**Table of effective hole mass and minimum direct gap for crystals that contain selenium**

This entry collects effective hole mass and minimum direct gap for 10 crystals that contain selenium. The values come from PBE calculations carried out in SIESTA. These calculations start from structures that had already been relaxed with PBEsol.

```
crystal,structure,hole mass (mₑ),minimum direct gap (eV)
LiGaSeS,Pmn2_1,0.8,0.90
Zn3Pb2SeS4,R3m,0.4,1.29
Be3CdSe2S2,R3m,0.5,1.37
Zn5CdTe5Se,P3m1,0.3,0.65
MgAl2Se2S2,I4_1md,0.5,1.93
Zn2Cd5Se6S,R3m,0.3,0.82
CdSnSeS,R3m,0.5,1.34
ZrSe2,Pca2_1,0.3,0.78
ZrHf3Se8,I-42m,0.3,0.75
ZnCdSeS,P3m1,0.3,0.76
```

Of the crystals listed, MgAl2Se2S2 has the largest minimum direct gap (1.93 eV) and Zn5CdTe5Se the smallest (0.65 eV). The effective hole mass and the minimum direct gap tend to go up and down together across the table.

Be3CdSe2S2 does not follow this pattern: its minimum direct gap is larger than that of LiGaSeS (1.37 eV against 0.90 eV), yet its effective hole mass is smaller (0.5 mₑ against 0.8 mₑ). Crystals that contain sulfur, of which there are 7, have a mean minimum direct gap of 1.20 eV. The rest average 0.73 eV.